# Calculated defect formation energy and density of states near the Fermi level for point defects in crystals that contain titanium

This table holds defect formation energy and density of states near the Fermi level of 10 point defects in crystals that contain titanium. Each value is an r2SCAN result from VASP 6.6.1.

\begin{tabular}{lrrrr}
\hline
crystal & crystal structure & defect & defect formation energy (eV) & DOS within 0.4 eV of the Fermi level (states/eV per atom) \\
\hline
Ti4Al2WC3 & R3m & Ti vacancy (site 3 of 4), cell of 39 atoms & 5.8 & 0.453 \\
TiTaSi4 & Amm2 & Si-on-Ti antisite, cell of 30 atoms & 4.2 & 0.333 \\
HfTi7Si8 & Pm & Ti vacancy (site 2 of 7), cell of 31 atoms & 3.4 & 0.428 \\
TiAl3 & Cmmm & Al-on-Ti antisite, cell of 36 atoms & 1.5 & 0.499 \\
TiNbC2 & R-3m & Nb-on-Ti antisite, cell of 28 atoms & 0.7 & 0.310 \\
Ti3Be2Ga & P-3m1 & Be-on-Ti antisite (next to 6 Be, 2 Ga and 6 Ti), cell of 36 atoms & 0.5 & 0.577 \\
Zr2Ti3N5 & R-3m & Zr-on-Ti antisite (site 1 of 2), cell of 40 atoms & 0.2 & 0.365 \\
Hf4Ti3IrSi8 & Pm & Hf-on-Ti antisite (site 1 of 3), cell of 32 atoms & -0.1 & 0.401 \\
Ti6AlSiC4 & P-6m2 & H interstitial, cell of 49 atoms & -0.2 & 0.298 \\
TiB & Pnma & H interstitial, cell of 33 atoms & -0.3 & 0.453 \\
\hline
\end{tabular}

The defect formation energy ranges from -0.3 eV for the H interstitial in TiB to 5.8 eV for the Ti vacancy in Ti4Al2WC3. Here the density of states near the Fermi level varies without a clear connection to the defect formation energy.

Energies are for neutral defects, with atoms taken from or given to the pure elements.